Computed c-axis Drude plasma energy, shear modulus, basal-plane product of resistivity and mean free path and c-axis phonon-limited resistivity at 300 K: crystals that contain carbon

For 7 crystals that contain carbon, the c-axis Drude plasma energy, shear modulus, basal-plane product of resistivity and mean free path and c-axis phonon-limited resistivity at 300 K were calculated with r2SCAN. The calculations were run in the unnamed plane-wave code, and the results are collected in the table.

```
crystal	structure	c-axis Drude plasma energy (eV)	shear modulus (GPa)	basal-plane product of resistivity and mean free path (×10⁻¹⁶ Ω m²)	c-axis phonon-limited resistivity at 300 K (μΩ cm)
Hf2C	CdI2 type	2.93	66.06	11.20	44.8
Nb2C	CdI2 type	3.29	103.93	27.12	20.4
Hf2TiC3	P-3m1	3.77	189.21	26.60	13.5
VMoC	P3m1	5.77	152.44	10.36	10.4
HfTiCN	P4/mmm	6.06	203.00	10.57	16.3
TiNb2C3	P-3m1	6.26	209.41	9.45	21.9
ZrTaC2	R-3m	6.50	208.45	10.94	16.2
```

In general, the c-axis Drude plasma energy is higher where the shear modulus is higher. This does not hold for every pair. Hf2TiC3 has a higher shear modulus than VMoC (189.21 GPa against 152.44 GPa), but a lower c-axis Drude plasma energy (3.77 eV against 5.77 eV). For TiNb2C3, a shear modulus of 209.41 GPa is calculated, which is the highest in the table. The lowest shear modulus is that of Hf2C, 66.06 GPa.